The values of mean nearest-neighbour distance and in-plane Young's modulus shown here for 7 sheets that contain selenium come from WC calculations carried out in SIESTA 5.4.2.

```
crystal  mean nearest-neighbour distance (Å)  in-plane Young's modulus (N/m)
GeSnSe4                                 2.63                           63.65
WTeSe                                   2.62                          108.48
GeSe2                                   2.59                           47.88
TiSe2                                   2.56                           64.27
TiSeS                                   2.48                           70.40
WSeS                                    2.46                          130.13
MoSeS                                   2.46                          119.23
```

On the whole, crystals with a larger mean nearest-neighbour distance have a lower in-plane Young's modulus, though the trend is not strict. One exception is WTeSe against TiSe2: WTeSe has the larger mean nearest-neighbour distance (2.62 Å against 2.56 Å), yet its in-plane Young's modulus is higher, at 108.48 N/m compared with 64.27 N/m.